## Elemental crystals and their calculated mean nearest-neighbour distance, density, Young's modulus and density of states near the Fermi level

For 11 elemental crystals, the mean nearest-neighbour distance, density, Young's modulus and density of states near the Fermi level listed here were obtained from calculations with revTPSS, carried out in VASP 6.6.1.

```
crystal  structure  mean nearest-neighbour distance (Å)  density (g/cm³)  Young's modulus (GPa)  DOS within 0.2 eV of the Fermi level (states/eV per atom)
La             fcc                               3.6566              6.7                  40.66                                                      1.776
Ti             fcc                               2.8821              4.7                 114.17                                                      1.623
Y              fcc                               3.5530              4.7                  60.98                                                      1.574
Ni             fcc                               2.4469              9.4                 297.01                                                      1.461
Ta             bcc                               2.8475             16.9                 208.15                                                      1.292
Rh             fcc                               2.6844             12.5                 447.77                                                      1.290
Fe             bcc                               2.4230              8.5                 259.71                                                      0.909
Mo             bcc                               2.7240             10.2                 347.73                                                      0.602
Cu             fcc                               2.5111              9.4                 178.08                                                      0.292
Au             fcc                               2.8887             19.2                  84.95                                                      0.279
Sn         diamond                               2.8345              5.6                  52.26                                                      0.060
```

Crystals with a higher Young's modulus tend, on the whole, to have a smaller mean nearest-neighbour distance. The tendency does not hold for Rh and Fe. With a Young's modulus of 447.77 GPa, Rh lies above Fe at 259.71 GPa, yet the mean nearest-neighbour distance of Rh is larger, with 2.6844 Å against 2.4230 Å. Of the crystals in the table, Rh has the highest Young's modulus, at 447.77 GPa, and La the lowest, at 40.66 GPa.